We calculated the surface energy, band gap and work function of 9 films that contain bismuth with r2SCAN, using GPAW 26.7.0, and collect the results in the table below.

| crystal | crystal structure | film | surface energy (J/m²) | band gap (eV) | work function (eV) |
|---|---|---|---|---|---|
| Ni2BiAs(11-20) | P-6m2 | 7.6 Å | 0.803 | 0.00 | 4.640 |
| CuAuSnBi(11-20) | P3m1 | 6.5 Å | 0.650 | 0.00 | 4.502 |
| Al2GaBi3(010) | Imm2 | 6.7 Å | 0.517 | 0.00 | 4.452 |
| Ni3Sn2Bi2(001) | C2/m | 15.7 Å | 0.652 | 0.00 | 4.173 |
| LuBi(001) | rock salt | 18.4 Å | 0.542 | 0.00 | 4.033 |
| CuBiSeO(100) | P4/nmm | 5.8 Å | 0.597 | 0.00 | 4.003 |
| Na3Bi(0001) | P6_3/mmc | 14.0 Å | 0.373 | 0.00 | 3.861 |
| SrPd2BiP(110) | I4mm | 4.4 Å | 0.609 | 0.00 | 3.725 |
| Ba2Bi(100) | I4/mmm | 5.2 Å | 0.322 | 0.00 | 2.041 |

The surface energy and the work function are positively correlated: where the surface energy is higher, the work function is usually larger too. Comparing SrPd2BiP(110) and Al2GaBi3(010) shows a deviation from this behaviour, since SrPd2BiP(110) combines a higher surface energy (0.609 J/m² against 0.517 J/m²) with a work function that is smaller (3.725 eV against 4.452 eV). Values of the surface energy span the interval between 0.322 J/m², found for Ba2Bi(100), and 0.803 J/m², found for Ni2BiAs(11-20).